### Calculated values of minimum direct gap, density and volume per atom for crystals that contain chlorine

We calculated the minimum direct gap, density and volume per atom of 15 crystals that contain chlorine with PBE, running Quantum ESPRESSO 7.5, and the values are set out in the table below.

| crystal | structure | minimum direct gap (eV) | density (g/cm³) | volume per atom (Å³) |
|---|---|---|---|---|
| MgH4BrClO2 | Cm | 4.46 | 2.19 | 14.784 |
| KClO3 | R3m | 5.19 | 2.26 | 18.016 |
| CaHCl | P4/nmm | 3.91 | 2.34 | 18.116 |
| Rb4Br3Cl | Pm-3m | 4.32 | 3.06 | 41.858 |
| Cs2YInBrCl5 | I4mm | 3.46 | 3.12 | 38.733 |
| NaLiICl | R3m | 3.31 | 3.12 | 25.545 |
| BaCSNCl | P2_1/m | 4.21 | 3.14 | 24.397 |
| Cs4PbCl6 | R-3c | 4.30 | 3.58 | 40.096 |
| K2In2IBr2Cl | P4mm | 2.46 | 3.66 | 35.721 |
| CsRbPtCl6 | F-43m | 1.94 | 3.70 | 31.193 |
| CsAgCl2 | Cmcm | 2.63 | 4.11 | 31.444 |
| CuCl | zinc blende | 0.52 | 4.13 | 19.910 |
| In2Ag2IBr2Cl | P4mm | 1.76 | 4.27 | 37.324 |
| PbCl2 | rutile | 3.23 | 4.45 | 34.573 |
| LiPtClO6 | P312 | 1.20 | 5.59 | 11.010 |

- The largest minimum direct gap in the table was that of KClO3, 5.19 eV, and the smallest was that of CuCl, 0.52 eV.
- The minimum direct gap and the density largely ran against each other: a larger minimum direct gap usually came with a lower density.
- This did not hold for PbCl2 and CsRbPtCl6. The minimum direct gap of PbCl2 was larger (3.23 eV against 1.94 eV), while its density was higher (4.45 g/cm³ against 3.70 g/cm³).
- Similarly, Cs4PbCl6 showed a larger minimum direct gap than Cs2YInBrCl5 (4.30 eV and 3.46 eV, respectively) and nevertheless a density that was higher (3.58 g/cm³ and 3.12 g/cm³).